**Crystals that contain potassium compared by effective electron mass and band gap**

Below, effective electron mass and band gap for 12 crystals that contain potassium. All of it was calculated in Quantum ESPRESSO at the PBE level.

| crystal | electron mass (mₑ) | band gap (eV) |
|---|---|---|
| KYF4 (R-3m) | 0.56 | 7.133 |
| K4LiInF8 (C2/m) | 0.86 | 4.076 |
| KTlCl2 (P-3m1) | 0.47 | 3.703 |
| K2PtI6 (Fm-3m) | 0.35 | 0.386 |
| KMgSb (P4/nmm) | 0.19 | 1.276 |
| K2AgBi (Cmcm) | 0.16 | 0.688 |
| KPb2IO6 (Fm-3m) | 0.40 | 2.217 |
| K2Hg3Ge2Se8 (C2) | 0.31 | 1.009 |
| K2TaNbO6 (Fm-3m) | 0.41 | 1.806 |
| K2PtCl4 (P4/mmm) | 0.95 | 1.817 |
| KNa2SbBr6 (P4/m) | 0.19 | 0.779 |
| KNa2SbI6 (P4/m) | 0.13 | 0.296 |

On the whole, the crystals with a larger band gap are also the ones with a larger effective electron mass. The trend fails for KMgSb and K2PtI6. KMgSb leads in band gap, 1.276 eV to 0.386 eV, and yet its effective electron mass of 0.19 mₑ is smaller than the 0.35 mₑ of K2PtI6. KYF4 has the largest band gap in the table, 7.133 eV, while KNa2SbI6 has the smallest, 0.296 eV. Same band gap roughly, 1.806 eV for K2TaNbO6 and 1.817 eV for K2PtCl4, but a clear gap in effective electron mass, 0.41 mₑ against 0.95 mₑ. The 3 crystals that contain antimony have a mean band gap of 0.784 eV. For the others it is 2.537 eV. One limit of these calculations is that they do not show whether the crystals can be made. Some of them are purely on paper.